The table lists formation energy and maximum atomic spin moment for 14 crystals of four elements, calculated with PBEsol in Quantum ESPRESSO 7.5.

| crystal | structure | formation energy (eV/atom) | max. spin moment of an atom (μB) |
|---|---|---|---|
| La2Mn3Ir3Ge4 | P2/m | −0.500 | 2.51 |
| TiNbV2O8 | Pmmm | −2.656 | 1.10 |
| Mn2NiAgSb2 | R3m | 0.082 | 3.87 |
| Hf2VRuO8 | Cmm2 | −2.614 | 0.57 |
| Fe5Co6NiPt2 | P4mm | −0.036 | 2.76 |
| ZrTi2PbO6 | I-42m | −2.607 | 0.30 |
| Cr2CuAgO4 | C2/m | −1.376 | 2.36 |
| ZrTi2CrN4 | P2/m | −1.542 | 1.62 |
| Ca2LiRuO6 | I4/m | −1.966 | 0.35 |
| MnFe2Co2Ni7 | Amm2 | −0.062 | 2.94 |
| BaMoP2O8 | C2/m | −2.443 | 1.04 |
| Sr2NbRuO6 | P4/mbm | −2.498 | 0.67 |
| MnFe2Ni2Pt3 | Pmm2 | −0.162 | 3.24 |
| TiVCrN3 | P-3m1 | −1.229 | 1.91 |

Values of formation energy run from −2.656 eV/atom (TiNbV2O8) up to 0.082 eV/atom (Mn2NiAgSb2). Broadly, a crystal with a higher formation energy also has a larger maximum atomic spin moment. This does not hold for Ca2LiRuO6 and TiNbV2O8. Although Ca2LiRuO6 has the higher formation energy (−1.966 eV/atom against −2.656 eV/atom), its maximum atomic spin moment of 0.35 μB is smaller than the 1.10 μB of TiNbV2O8. In a further exception, the formation energy of Fe5Co6NiPt2 is higher than that of MnFe2Ni2Pt3, −0.036 eV/atom against −0.162 eV/atom, while its maximum atomic spin moment is smaller, 2.76 μB against 3.24 μB. The 4 crystals that contain nickel have a mean formation energy of −0.044 eV/atom, the others one of −1.943 eV/atom.